Computed density of states near the Fermi level, net spin moment per atom and surface energy of films that contain palladium

Here we have 12 films that contain palladium, and the table gives their density of states near the Fermi level, net spin moment per atom and surface energy as we calculate them with PBE in Quantum ESPRESSO 7.5.

| crystal | crystal structure | film | DOS within 0.2 eV of the Fermi level (states/eV per atom) | net moment per atom (μB) | surface energy (J/m²) |
|---|---|---|---|---|---|
| FePd3(111) | Cu3Au type | 9.0 Å | 0.821 | 1.068 | 1.4 |
| FePd(11-20) | R-3m | 6.8 Å | 0.994 | 1.710 | 1.7 |
| MnCoPd2(110) | Pmmm | 8.9 Å | 0.995 | 1.646 | 1.5 |
| MnFeNiPd(100) | Ama2 | 4.3 Å | 0.995 | 2.128 | 1.5 |
| Co2Pd(110) | I4/mmm | 9.4 Å | 1.039 | 1.366 | 1.9 |
| Co6Pd(100) | C2/m | 8.4 Å | 1.069 | 1.581 | 2.1 |
| MnCoNiPd(110) | Pmm2 | 4.3 Å | 1.088 | 1.721 | 1.6 |
| CoNiPd(100) | I4mm | 5.3 Å | 1.313 | 0.998 | 1.9 |
| CoPd(11-20) | R-3m | 6.7 Å | 1.359 | 1.145 | 1.7 |
| Ni3Pd2(110) | I4/mmm | 5.7 Å | 1.711 | 0.590 | 1.8 |
| NiPd(11-20) | WC type | 5.4 Å | 1.719 | 0.572 | 1.6 |
| NiPdPt2(110) | Pmmm | 6.7 Å | 1.785 | 0.493 | 1.5 |

If we scan the density of states near the Fermi level column, NiPdPt2(110) comes out on top and FePd3(111) ends up at the bottom. The table shows a clear tendency. Crystals whose density of states near the Fermi level is higher mostly have a net spin moment per atom that is smaller.

Take MnCoNiPd(110) and FePd3(111). The density of states near the Fermi level of MnCoNiPd(110) is higher, 1.088 states/eV per atom against 0.821 states/eV per atom, but its net spin moment per atom, 1.721 μB, is larger than that of FePd3(111), 1.068 μB. Group the 3 crystals that contain iron together, and their mean density of states near the Fermi level comes to 0.937 states/eV per atom. The rest come to 1.342 states/eV per atom.